## Calculated mean nearest-neighbour distance and surface energy for films with (11-20) faces that contain copper

Here are the mean nearest-neighbour distance and surface energy I got for 16 films with (11-20) faces that contain copper. All values were calculated in LAMMPS with EAM.

| crystal | crystal structure | film | mean nearest-neighbour distance (Å) | surface energy (J/m²) |
|---|---|---|---|---|
| NiCu(11-20) | R-3m | 5.0 Å | 2.49 | 2.8 |
| Ni2Cu5(11-20) | R-3m | 3.8 Å | 2.49 | 2.6 |
| Cu(11-20) | hcp | 7.7 Å | 2.52 | 2.1 |
| CoNiCu(11-20) | P3m1 | 5.0 Å | 2.47 | 2.0 |
| CoCu(11-20) | R-3m | 6.1 Å | 2.48 | 2.0 |
| FeNiCu(11-20) | P3m1 | 6.2 Å | 2.47 | 1.8 |
| Cu3AgPt(11-20) | R3m | 8.2 Å | 2.54 | 1.7 |
| AlCoCu(11-20) | P3m1 | 4.0 Å | 2.51 | 1.7 |
| AlNiCu2(11-20) | P3m1 | 6.7 Å | 2.52 | 1.6 |
| Cu3Au(11-20) | R-3m | 5.4 Å | 2.50 | 1.6 |
| AlNiCu(11-20) | P3m1 | 5.4 Å | 2.50 | 1.5 |
| AlCu(11-20) | R-3m | 9.6 Å | 2.57 | 1.4 |
| Al4NiCu2(11-20) | R3m | 4.1 Å | 2.58 | 1.4 |
| Al2CuAg(11-20) | R3m | 4.3 Å | 2.65 | 1.3 |
| CuAg(11-20) | R-3m | 9.6 Å | 2.63 | 1.3 |
| AlCuAg2(11-20) | P3m1 | 4.2 Å | 2.66 | 1.3 |

- Averaged over the 7 crystals that contain aluminium, the surface energy was 1.5 J/m². For the others the mean was 2.0 J/m².
- Crystals with a higher surface energy mostly had a smaller mean nearest-neighbour distance.
- This did not hold for Cu3AgPt(11-20) compared with AlNiCu(11-20). With a higher surface energy of 1.7 J/m² against 1.5 J/m², Cu3AgPt(11-20) still had a larger mean nearest-neighbour distance, 2.54 Å against 2.50 Å.